**Tabulated volume per atom, minimum direct gap and density of crystals that contain silicon**

The following table contains calculated values of the volume per atom, minimum direct gap and density for 11 crystals that contain silicon. The calculations were performed in VASP 6.6.1 with PBE.

| crystal | structure | volume per atom (Å³) | minimum direct gap (eV) | density (g/cm³) |
|---|---|---|---|---|
| HfSiO4 | P2_1 | 21.305 | 4.7 | 3.51 |
| ZrSi2GeO8 | P3m1 | 21.357 | 3.9 | 2.25 |
| Na2ZnSi2O6 | Fdd2 | 13.404 | 3.9 | 2.97 |
| ZrSi3O8 | C2/m | 9.186 | 3.0 | 4.57 |
| Mg2SiO4 | P-3m1 | 10.778 | 2.9 | 3.10 |
| CdSiO3 | R-3c | 9.533 | 2.4 | 6.57 |
| SnSiO3 | cubic perovskite | 10.224 | 2.2 | 6.33 |
| SiGe3S8 | C2 | 24.613 | 2.0 | 2.82 |
| HfTi2SiO8 | C2/m | 10.435 | 1.8 | 5.71 |
| Si6Ge | R3m | 20.842 | 1.2 | 2.74 |
| NaSi | I4_1/acd | 32.122 | 0.9 | 1.32 |

The largest volume per atom in the table belongs to NaSi (32.122 Å³). The smallest belongs to ZrSi3O8 (9.186 Å³). The volume per atom tends to decrease as the density increases. Crystals whose density is higher mostly show a smaller volume per atom.

The tendency is not followed by HfSiO4 and Na2ZnSi2O6. Here HfSiO4 has the higher density, 3.51 g/cm³ compared with 2.97 g/cm³, while its volume per atom of 21.305 Å³ is larger than the value of 13.404 Å³ for Na2ZnSi2O6. The higher density of HfSiO4 relative to Na2ZnSi2O6, despite its larger volume per atom, is explained by atomic mass. Its atoms average 45 u, compared with 24 u for Na2ZnSi2O6. Averaged over the 8 crystals that contain oxygen, the volume per atom is 13.278 Å³. For the others, the average is 25.859 Å³.